**Crystals of space group P4/mmm: calculated maximum atomic spin moments**

Here we compare 15 crystals of space group P4/mmm in terms of their maximum atomic spin moments. The values were computed with PW91, using GPAW. Before these calculations, all structures were relaxed with PBE. The mean atomic mass is not a result of the calculations. It follows directly from the chemical formula.

```json
[
  {"crystal": "FeNiO2", "max. spin moment of an atom (μB)": 3.7, "mean atomic mass (u)": 36.6},
  {"crystal": "Al4CoNiCu2", "max. spin moment of an atom (μB)": 0.5, "mean atomic mass (u)": 44.1},
  {"crystal": "Al2CoCu", "max. spin moment of an atom (μB)": 0.4, "mean atomic mass (u)": 44.1},
  {"crystal": "AlCo2Cu", "max. spin moment of an atom (μB)": 0.7, "mean atomic mass (u)": 52.1},
  {"crystal": "Mn3Fe13", "max. spin moment of an atom (μB)": 2.3, "mean atomic mass (u)": 55.7},
  {"crystal": "Fe13Co3", "max. spin moment of an atom (μB)": 2.5, "mean atomic mass (u)": 56.4},
  {"crystal": "FeNi", "max. spin moment of an atom (μB)": 2.6, "mean atomic mass (u)": 57.3},
  {"crystal": "Fe4Co3Ni", "max. spin moment of an atom (μB)": 2.8, "mean atomic mass (u)": 57.4},
  {"crystal": "TiMn2Co4Sb", "max. spin moment of an atom (μB)": 3.4, "mean atomic mass (u)": 64.4},
  {"crystal": "MnPd", "max. spin moment of an atom (μB)": 3.7, "mean atomic mass (u)": 80.7},
  {"crystal": "FePd", "max. spin moment of an atom (μB)": 2.9, "mean atomic mass (u)": 81.1},
  {"crystal": "Fe9PdPt2", "max. spin moment of an atom (μB)": 2.7, "mean atomic mass (u)": 83.3},
  {"crystal": "Ni9PdPt2", "max. spin moment of an atom (μB)": 0.8, "mean atomic mass (u)": 85.4},
  {"crystal": "CeIn5Rh", "max. spin moment of an atom (μB)": 0.6, "mean atomic mass (u)": 116.7},
  {"crystal": "FePt", "max. spin moment of an atom (μB)": 2.9, "mean atomic mass (u)": 125.5}
]
```

The maximum atomic spin moment does not follow the mean atomic mass in any recognisable way across this set. If we separate out the 3 crystals that contain copper, their mean maximum atomic spin moment comes to 0.5 μB, while the rest average 2.6 μB.